Crystals of four elements: calculated minimum direct gaps

Using Quantum ESPRESSO 7.5 at the PBEsol level, the minimum direct gaps were computed for 18 crystals of four elements, and the table below reports them. Structural relaxation was carried out earlier with PBE, and the relaxed structures served as input for these calculations. The mean atomic mass is taken from the chemical formula and does not depend on the calculations.

| crystal | structure | minimum direct gap (eV) | mean atomic mass (u) |
|---|---|---|---|
| Cs2Pb2I3Cl3 | P-4m2 | 1.8 | 116.7 |
| YSc2InN4 | I-4m2 | 0.7 | 43.7 |
| YAl2InN4 | P3m1 | 1.3 | 39.2 |
| BaZrAl2O6 | R32 | 3.1 | 37.9 |
| NaLiB2O4 | I-4 | 6.6 | 14.4 |
| GeSnTeSe | Cm | 0.2 | 99.5 |
| MgZn3Se2S2 | P3m1 | 1.5 | 55.3 |
| NaLaZr2O6 | Imm2 | 3.8 | 44.0 |
| CaHfAl2O6 | Imm2 | 4.2 | 36.9 |
| HfSi2GeO8 | Pmmm | 1.6 | 36.3 |
| Sc2Al3BN6 | P3m1 | 2.4 | 22.1 |
| Ba2LaNbO6 | C2/m | 3.1 | 60.2 |
| SrZr2PbO6 | Cm | 3.6 | 57.3 |
| Sr2ZrHfO6 | P4/mbm | 3.9 | 54.1 |
| CsGeI2Cl | Pmmm | 1.9 | 99.0 |
| AlGaCdS4 | P2 | 2.3 | 48.2 |
| Al3In2BN6 | P3m1 | 0.2 | 33.8 |
| ScAlBi2O6 | P4/mmm | 1.0 | 58.6 |

Although the mean atomic mass of YSc2InN4 (43.7 u) is close to that of NaLaZr2O6 (44.0 u), their minimum direct gap differs clearly, at 0.7 eV against 3.8 eV. Sorting the table by mean atomic mass does not bring the minimum direct gap into any recognisable order. Averaged over the 9 crystals that contain oxygen, the minimum direct gap is 3.4 eV. For the rest of the table the mean is 1.4 eV.